Effective hole mass and minimum direct gap across a set of crystals that contain selenium

Using FLEUR at the LDA (VWN) level, we computed the effective hole mass and minimum direct gap of 14 crystals that contain selenium. The table collects these results. Before the calculations, all structures were relaxed with a different method, rev-vdW-DF2. Mind that the mean atomic mass was not calculated in the same sense as the other columns: it is fixed by the chemical formula.

```
crystal,structure,hole mass (mₑ),mean atomic mass (u),minimum direct gap (eV)
Pb2SeS,Amm2,0.21,131.4,0.793
ZnCdSe2,P-3m1,0.78,83.9,0.780
Ge3SnSe4,Pm,0.35,81.6,0.746
HfPtSe2S2,Pm,0.78,99.3,0.608
Ge4TeSeS2,Pm,0.30,70.2,0.703
Ge2SeS,Pmn2_1,0.31,64.1,1.001
Ba2Bi2Se5,P-3m1,0.51,120.8,0.412
GeSnTeSe,P2_1/m,0.36,99.5,0.416
Sc2Ge2Se5,P-3m1,0.82,70.0,0.721
Ge4SeS3,Pm,0.46,58.2,1.085
Ge2SeS,P2_1/m,0.46,64.1,1.018
Ca2Bi2Se5,P-3m1,0.35,99.2,0.699
Sn4SeS3,Pm,0.34,81.2,0.825
MoTeSe,P6_3mc,1.18,100.8,1.230
```

The effective hole mass is largest for MoTeSe, at 1.18 mₑ, and smallest for Pb2SeS, at 0.21 mₑ. Knowing the mean atomic mass of a crystal here tells us little about its effective hole mass. With a mean atomic mass of 99.5 u and 100.8 u, GeSnTeSe and MoTeSe are almost alike in this respect. Their effective hole mass is not: 0.36 mₑ against 1.18 mₑ.